### Crystals of space group Cmc2_1: mean nearest-neighbour distance, band gap and density

Below are 9 crystals of space group Cmc2_1. We calculated their mean nearest-neighbour distance, band gap and density with PBE, using VASP. No calculation is needed for the mean atomic mass. The formula gives it.

| crystal | mean atomic mass (u) | mean nearest-neighbour distance (Å) | band gap (eV) | density (g/cm³) |
|---|---|---|---|---|
| Zr3N2O3 | 43.7 | 2.09 | 2.795 | 4.982 |
| Li4ZrS3O | 25.7 | 2.16 | 2.638 | 2.405 |
| BaMnF4 | 44.7 | 2.20 | 1.954 | 4.494 |
| Zn2SnO3 | 49.6 | 2.01 | 1.922 | 5.794 |
| Cs2Te3 | 129.7 | 3.25 | 0.532 | 4.545 |
| MoAsP | 67.3 | 2.37 | 0.000 | 6.993 |
| GaIn2Sb3 | 110.8 | 2.75 | 0.000 | 5.380 |
| WP2 | 81.9 | 2.28 | 0.000 | 9.127 |
| CuGeO2 | 42.0 | 1.94 | 0.000 | 5.677 |

Group the crystals by whether they contain oxygen. The 4 that do have a mean band gap of 1.839 eV. Those that do not have a mean of 0.497 eV. As a rule, a larger band gap comes with a lower density. There may be exceptions. Compare Zr3N2O3 (band gap 2.795 eV, density 4.982 g/cm³) with BaMnF4 (band gap 1.954 eV, density 4.494 g/cm³). Zr3N2O3 has the larger band gap, yet the higher density. There is a further exception. Zn2SnO3 has a larger band gap than GaIn2Sb3, 1.922 eV against 0.000 eV. Its density, however, is higher. The values are 5.794 g/cm³ for Zn2SnO3 and 5.380 g/cm³ for GaIn2Sb3.